The table below lists the maximum shift of a host atom and defect formation energy of 8 point defects in crystals that contain gallium, as calculated with MACE-MPA-0 in MACE.

```
crystal     crystal structure                                      defect  max. shift of a host atom (Å)  defect formation energy (eV)
GaAlN2                  P-4m2         Ga-on-Al antisite, cell of 32 atoms                          0.053                           1.9
Ga2SbP                    R3m          Ga-on-P antisite, cell of 28 atoms                          0.053                           0.9
GaInP2                   R-3m                In vacancy, cell of 27 atoms                          0.179                           1.6
GaIn4P5                   R3m  In vacancy (site 4 of 4), cell of 29 atoms                          0.230                           2.9
ScGa2InO6                P3m1  O vacancy (next to 4 Ga), cell of 29 atoms                          0.256                           4.0
Ga2In3AsP4                R3m  Ga vacancy (next to 4 P), cell of 29 atoms                          0.268                           2.9
GaInCuO4                  R3m                In vacancy, cell of 27 atoms                          0.275                           5.5
Al3Ga2InN6               P3m1           In interstitial, cell of 37 atoms                          1.429                           6.2
```

A broad positive relation between maximum shift of a host atom and defect formation energy is observed: a larger maximum shift of a host atom mostly goes with a higher defect formation energy. Compare the In vacancy in GaInP2 and the Ga-on-Al antisite in GaAlN2: the maximum shift of a host atom is larger for the In vacancy in GaInP2 (0.179 Å against 0.053 Å), whereas the defect formation energy of the In vacancy in GaInP2 is lower (1.6 eV against 1.9 eV). This does not follow the tendency. The defects are neutral, and their energies refer to atoms exchanged with the pure elements.